**Crystals of the NiAs type: lattice parameter a, minimum direct gap and minimum optical phonon frequency**

Given below: lattice parameter a, minimum direct gap and minimum optical phonon frequency of 7 crystals of the NiAs type. All values were calculated with r2SCAN, using the unnamed plane-wave code.

| crystal | a (Å) | minimum direct gap (eV) | min. optical phonon at Γ (cm⁻¹) |
|---|---|---|---|
| CdSe | 4.02 | 0.577 | 57.17 |
| MnSe | 3.81 | 1.641 | 93.09 |
| ZnS | 3.59 | 2.384 | 45.92 |
| MgTe | 4.21 | 2.730 | 92.65 |
| BaO | 3.79 | 2.924 | 79.13 |
| MgSe | 3.85 | 3.255 | 125.54 |
| AlN | 2.83 | 5.913 | 196.07 |

In most cases, the crystal with the larger minimum direct gap also has the higher minimum optical phonon frequency. This does not hold for BaO and MnSe. The minimum direct gap of BaO, 2.924 eV, exceeds the 1.641 eV of MnSe, but the minimum optical phonon frequency of BaO is lower: 79.13 cm⁻¹ against 93.09 cm⁻¹.